Change in volume per atom and distance to the site's neighbours of cadmium-doped crystals

The following table reports the change in volume per atom and distance to the site's neighbours of 11 cadmium-doped crystals. All values were computed at the PBEsol level with VASP 6.6.1.

| crystal | crystal structure | defect | change in volume (%) | mean distance to neighbours (Å) |
|---|---|---|---|---|
| Al2CuIr | Cmme | Cd-doped, +1.2% biaxial strain in the (010) plane, cell of 32 atoms | 1.25 | 2.760 |
| TiNbAlC | P-6m2 | Cd-doped, cell of 32 atoms | 1.07 | 2.987 |
| AlInAs2 | P-3m1 | Cd-doped, cell of 36 atoms | 0.97 | 2.763 |
| Ga2AsP | P3m1 | Cd-doped, cell of 36 atoms | 0.94 | 2.556 |
| Al3Ga3Sb4As2 | Cm | Cd-doped, cell of 24 atoms | 0.82 | 2.690 |
| Ti6AuIr | Pm-3 | Cd-doped, cell of 32 atoms | 0.77 | 2.849 |
| In3TlN4 | P3m1 | Cd-doped, cell of 32 atoms | 0.26 | 2.234 |
| CaHgBi | half-Heusler | Cd-doped, cell of 24 atoms | 0.14 | 3.108 |
| In2Au | antifluorite | Cd-doped, cell of 24 atoms | -0.39 | 2.842 |
| Mg5In | P-62m | Cd-doped, cell of 36 atoms | -0.61 | 3.132 |
| GaIn2As2P | P3m1 | Cd-doped, cell of 24 atoms | -0.73 | 2.573 |

- Among the crystals considered, Cd-doped Al2CuIr has the largest change in volume per atom (1.25 %) and Cd-doped GaIn2As2P the smallest (-0.73 %).
- Within this set, the change in volume per atom does not vary in any consistent way with the distance to the site's neighbours.
- Averaged over the 4 crystals that contain aluminium, the change in volume per atom is 1.03 %, and over the others 0.05 %.